### Crystals of three elements: calculated band gaps

Using GPAW with rSCAN, band gaps were calculated for 14 crystals of three elements. The table gives the results. Before these calculations, all structures had been relaxed using HSE06. The mean atomic mass is not a calculated result. It follows directly from the formula.

| crystal | band gap (eV) | mean atomic mass (u) |
|---|---|---|
| YAsO3 (R3m) | 4.6 | 42 |
| GaB3N4 (P-43m) | 4.3 | 20 |
| GaBN2 (P-4m2) | 3.7 | 27 |
| Ga3BN4 (P-43m) | 3.1 | 35 |
| NaNbO3 (P4mm) | 2.2 | 33 |
| CsNbO3 (P4mm) | 2.1 | 55 |
| ScAgS2 (I-42d) | 2.1 | 54 |
| KNbO3 (P4mm) | 2.0 | 36 |
| GaCuS2 (I-42d) | 1.2 | 49 |
| CaSiAs2 (I-42d) | 1.2 | 55 |
| ZnSnP2 (I-42d) | 1.2 | 62 |
| SrSiAs2 (I-42d) | 1.2 | 66 |
| SrGeO3 (cubic perovskite) | 0.8 | 42 |
| Ga2SbP (P-4m2) | 0.5 | 73 |

Crystals with a higher mean atomic mass mostly have a smaller band gap, though not in every case. Compare CsNbO3 with SrGeO3. The mean atomic mass of CsNbO3 is 55 u, that of SrGeO3 42 u, and yet the band gap of CsNbO3 (2.1 eV) is larger than that of SrGeO3 (0.8 eV).